Table: electronic permittivity and band gap of crystals of three elements

Entries: 13 crystals of three elements. Columns: electronic permittivity and band gap, as calculated with LDA in VASP 6.6.1. These calculations use structures previously relaxed with r2SCAN. Only the mean atomic mass is not computed here. It is derived from the formula.

```
crystal         structure  mean atomic mass (u)  electronic relative permittivity  band gap (eV)
NaLiC2               Imm2                 13.49                              2.85           3.33
MgBeC4               Cmmm                 13.56                              5.07           1.99
SiC2N4              Pn-3m                 15.45                              2.61           4.23
BaMgC4               Cmmm                 34.95                              3.58           1.68
ZnGeO3                R3c                 37.20                              4.70           1.79
CdCN2                R-3m                 38.11                              4.59           2.20
MgSnO3                R-3                 38.20                              3.81           2.79
AgPN2               I-42d                 41.71                              6.10           1.93
YCuO2                R-3m                 46.11                              4.93           2.67
LiTaO3                R3c                 47.18                              5.12           3.75
BaZrO3   cubic perovskite                 55.31                              4.92           3.10
YAuO2                R-3m                 79.47                              5.63           2.56
BaPb3O4              I4mm                102.87                              5.90           1.89
```

As a rule, though not without exceptions, a crystal with a higher mean atomic mass also has a higher electronic permittivity. Not every pair follows this. For MgSnO3 the mean atomic mass is 38.20 u, for MgBeC4 it is 13.56 u, yet the electronic permittivity of MgSnO3, at 3.81, is lower than the 5.07 of MgBeC4. The electronic permittivity spans 2.61 (SiC2N4) to 6.10 (AgPN2).